For 18 crystals of four elements, the volume per atom and net spin moment per atom outside the frozen 4f shells given here were obtained from PBE+U calculations carried out with VASP 6.6.1.

```
crystal	structure	volume per atom (Å³)	net moment per atom, without frozen 4f (μB)
EuTbNi2B8	I4/mmm	10.4	0.580
Ca3NdMn4O12	Pm	11.2	0.650
Sm2MnNiO6	P2_1/c	11.6	0.500
SrHoMn2O6	Pmn2_1	11.6	0.700
NdNi6AgO8	R-3	11.8	0.000
LaSm3Cr4O12	Pm	11.9	0.000
Gd2ErNi11B4	P6/mmm	12.0	0.787
LaNdCo2O6	Pmc2_1	12.0	0.000
Ca3NdMn2O8	P4mm	12.6	0.500
Sm3CrNiO8	P-1	13.1	0.385
Sr2NdV3O8	C2/m	13.5	0.426
SrErMn4O7	Cmc2_1	14.9	0.048
SrHoMn4O7	Cmc2_1	15.0	0.048
NdGd3Cu2Si6	P6/mmm	19.6	1.808
Eu2TmFe6Sn5	Immm	20.2	0.110
SmEu2Mg4Al7	Immm	22.9	0.000
Gd2Ho4AlNi2	Immm	24.8	0.000
Eu2DyIn3Pb2	Cmcm	29.8	1.781
```

NdGd3Cu2Si6 and Eu2DyIn3Pb2 have nearly the same net spin moment per atom outside the frozen 4f shells, 1.808 μB and 1.781 μB, but clearly different values of the volume per atom, 19.6 Å³ and 29.8 Å³. Within this set, knowing the net spin moment per atom outside the frozen 4f shells of a crystal says little about its volume per atom.